Table below has 15 crystals of four elements. Columns: maximum zone-centre phonon frequency without LO shift, elastic constant C11, elastic constant C33 and elastic constant C12. All values calculated with PBEsol in the unnamed code.

```
crystal	max. phonon at Γ, no LO shift (cm⁻¹)	C11 (GPa)	C33 (GPa)	C12 (GPa)
NbMo2CN2 (P-6m2)	684	670.2	844.3	190.0
HfWCN (P3m1)	720	564.7	788.7	201.9
TiNb2CN2 (I4/mmm)	726	541.2	519.5	292.8
Zr2TiMoN4 (P3m1)	567	430.0	636.9	158.3
SrZrTi2O6 (P4/mmm)	818	346.1	376.7	117.1
Al3NiCuRu (P3m1)	348	302.7	324.5	124.3
Li2TaNbO6 (R3)	889	213.8	252.4	56.7
Al2Ga4P3N3 (P3m1)	696	198.3	246.1	73.2
Sc3Al3Ga2Ni (P-62m)	372	196.1	177.6	51.3
BeAl2SiP4 (I-42m)	550	139.3	150.6	63.9
KNa2AsO4 (I-42m)	770	100.4	41.0	22.4
AlGaIn4As6 (P3m1)	349	99.6	121.3	42.9
CaCdSnH2 (P3m1)	1279	84.1	47.2	53.5
ZnCd4Te4Se (I-4m2)	182	70.5	57.3	25.8
GaAuSnS4 (I-4)	346	49.7	58.4	22.8
```

The elastic constant C11 of NbMo2CN2 is the highest here, 670.2 GPa. That of GaAuSnS4 is the lowest, 49.7 GPa. Sorting by elastic constant C33 roughly sorts by elastic constant C11 too. A higher elastic constant C33 mostly goes with a higher elastic constant C11. One case that does not fit: GaAuSnS4 against KNa2AsO4. The elastic constant C33 of GaAuSnS4 is higher (58.4 GPa against 41.0 GPa). Its elastic constant C11 is lower (49.7 GPa against 100.4 GPa). Mean elastic constant C11 for the 3 crystals that contain carbon: 592.0 GPa. For the rest: 185.9 GPa.